Data on net spin moment per atom and degree of spin polarisation near the Fermi level for crystals of space group P4/mmm

The table below holds the net spin moment per atom and degree of spin polarisation near the Fermi level of 9 crystals of space group P4/mmm, obtained from vdW-DF-cx calculations performed in VASP 6.6.1. All structures had been relaxed with PBE prior to these calculations. Mean atomic masses follow from the composition and are not outputs of the calculations.

```
crystal,net moment per atom (μB),degree of spin polarisation (%),mean atomic mass (u)
Al2CoCu,0.094,0.3,44.11
La2AlFeO6,0.249,58.4,45.66
K2ReCl2F4,0.371,5.9,45.70
MnFe7N2,2.005,36.2,47.39
Fe7NiN2,1.769,45.9,47.76
Fe7CoN2,1.851,45.9,47.79
Fe2NiCu,1.487,55.3,58.48
Fe5Co2Ni2Pd,1.875,75.0,62.09
Fe2CoPd,1.923,61.2,69.26
```

Crystals with a higher mean atomic mass tend to have a larger net spin moment per atom as well. The trend does not hold for Fe2NiCu and MnFe7N2. Although the mean atomic mass of Fe2NiCu is higher (58.48 u versus 47.39 u), its net spin moment per atom, 1.487 μB, is smaller than that of MnFe7N2, 2.005 μB. At the extremes of net spin moment per atom lie MnFe7N2, with 2.005 μB, and Al2CoCu, with 0.094 μB. The 3 crystals that contain nitrogen have a mean net spin moment per atom of 1.875 μB, the others one of 1.000 μB.